The following table holds 9 point defects in crystals that contain strontium together with their change in volume per atom, maximum gap near the Fermi level and distance to the site's neighbours, all calculated by me with HISS in the unnamed code.

\begin{tabular}{lrrrrr}
\hline
crystal & crystal structure & defect & change in volume (\%) & max. gap near the Fermi level (eV) & mean distance to neighbours (Å) \\
\hline
SrZrTeO6 & P312 & Ti-doped, cell of 54 atoms & -1.106 & 5.6 & 1.963 \\
SrTa2O6 & P4/mmm & Nb-doped, cell of 36 atoms & -0.063 & 4.3 & 1.973 \\
Sr2TiO4 & I4/mmm & 2.78\% Se & 2.451 & 3.6 & 2.519 \\
SrWO4 & I4\_1/a & K-doped, cell of 24 atoms & 2.540 & 5.5 & 2.714 \\
SrTiO3 & I4/mcm & S-doped, cell of 40 atoms & 3.402 & 3.5 & 2.281 \\
Sr3V2O8 & R-3m & P-doped, cell of 52 atoms & 4.112 & 2.3 & 2.216 \\
SrO2 & Cmcm & 25\% Ba & 5.473 & 5.2 & 2.642 \\
SrZrO3 & Pnma & 8.33\% P & 7.866 & 2.0 & 2.543 \\
SrSnO3 & Imma & 16.7\% S & 12.099 & 3.0 & 2.461 \\
\hline
\end{tabular}

Among these crystals, the change in volume per atom of SrSnO3 with 16.7% S is largest, at 12.099 %, while that of Ti-doped SrZrTeO6 is smallest, at -1.106 %. Crystals with a larger maximum gap near the Fermi level mostly have a smaller change in volume per atom. One counterexample is K-doped SrWO4 compared with Nb-doped SrTa2O6. Its maximum gap near the Fermi level is larger (5.5 eV versus 4.3 eV), while its change in volume per atom is larger (2.540 % versus -0.063 %). The same happens for SrO2 with 25% Ba and Sr2TiO4 with 2.78% Se. Of the two, SrO2 with 25% Ba has the larger maximum gap near the Fermi level (5.2 eV, compared with 3.6 eV for Sr2TiO4 with 2.78% Se), and still its change in volume per atom, 5.473 %, is larger than the 2.451 % I get for Sr2TiO4 with 2.78% Se.